Calculated maximum zone-centre phonon frequency without LO shift, minimum optical phonon frequency and mean nearest-neighbour distance of crystals of space group I4mm

This table reports calculated maximum zone-centre phonon frequency without LO shift, minimum optical phonon frequency and mean nearest-neighbour distance for 15 crystals of space group I4mm. All values come from PET-MAD-S 1.6 calculations performed in UPET.

```
crystal       max. phonon at Γ, no LO shift (cm⁻¹)  min. optical phonon at Γ (cm⁻¹)  mean nearest-neighbour distance (Å)
MoSiC                                          573                           185.84                                2.149
AlWBi                                          306                           117.36                                2.775
ScIrSi3                                        478                           108.73                                2.440
LaAl3Cu                                        305                            98.17                                2.601
Zr4Hf3C2N5                                     559                            61.74                                2.277
Ba4BiSb                                        106                            46.70                                3.550
LaIrPb3                                        179                            39.78                                2.785
HfWSe5                                         313                           −44.90                                2.408
Pb5TeSe2S2                                     212                           −57.14                                2.953
VMoS5                                          465                           −71.29                                2.222
Sn4PbTe4Se                                     127                           −79.16                                3.069
Sn2Pb3Te3Se2                                   138                           −89.04                                3.079
TaVS5                                          465                           −89.78                                2.235
Sn4PbTe3S2                                     234                          −117.07                                2.904
GeSn4Te3S2                                     228                          −125.62                                2.846
```

The mean nearest-neighbour distance ranges from 2.149 Å for MoSiC to 3.550 Å for Ba4BiSb. The data suggest an inverse tendency: where the maximum zone-centre phonon frequency without LO shift is higher, the mean nearest-neighbour distance is usually smaller.

Zr4Hf3C2N5 and VMoS5 go against this tendency. Zr4Hf3C2N5 has the higher maximum zone-centre phonon frequency without LO shift of the two (559 cm⁻¹ against 465 cm⁻¹). Yet its mean nearest-neighbour distance is larger: 2.277 Å against 2.222 Å. Sn4PbTe3S2 and LaIrPb3 likewise do not follow the tendency. Sn4PbTe3S2 shows the higher maximum zone-centre phonon frequency without LO shift, 234 cm⁻¹ compared with 179 cm⁻¹ for LaIrPb3, but its mean nearest-neighbour distance, 2.904 Å, is larger than the 2.785 Å of LaIrPb3.

Where a phonon frequency in the table is listed as negative, it stands for an imaginary frequency, and the structure is accordingly not stable in this form. Calculations of this kind do not establish whether all of these crystals can be made, and some of them exist only on paper.